### The ionisation energy, band gap and electron affinity of sheets that contain selenium

Using PBEsol calculations run in GPAW, the ionisation energy, band gap and electron affinity were determined for 8 sheets that contain selenium. The results are shown below. All structures entering these calculations had previously been relaxed with r2SCAN+D3(BJ).

| crystal | form | ionisation energy (eV) | band gap (eV) | electron affinity (eV) |
|---|---|---|---|---|
| ZrPtSn2Se8 | single layer | 5.80 | 0.32 | 5.473 |
| HfSeS | 3 layers | 5.76 | 0.54 | 5.225 |
| Hf3SeS5 | 2 layers | 6.19 | 1.01 | 5.175 |
| BiSbTeSe2 | single layer | 5.45 | 0.83 | 4.618 |
| MoTeSe | 4 layers | 4.95 | 0.46 | 4.491 |
| Pt2SnSe4S2 | single layer | 5.96 | 1.70 | 4.256 |
| MoSe2 | 3 layers | 5.13 | 1.03 | 4.100 |
| WMoSe3S | 2 layers | 4.91 | 1.14 | 3.767 |

Sorting the crystals by electron affinity reveals a general tendency for the band gap to be smaller where the electron affinity is larger. A counterexample is provided by Hf3SeS5, whose electron affinity of 5.175 eV is larger than the 4.491 eV of MoTeSe, while its band gap of 1.01 eV is larger than that of MoTeSe, which is 0.46 eV. Separating the table into the 4 crystals that contain sulfur and the rest gives mean values of the band gap of 1.10 eV and 0.66 eV respectively.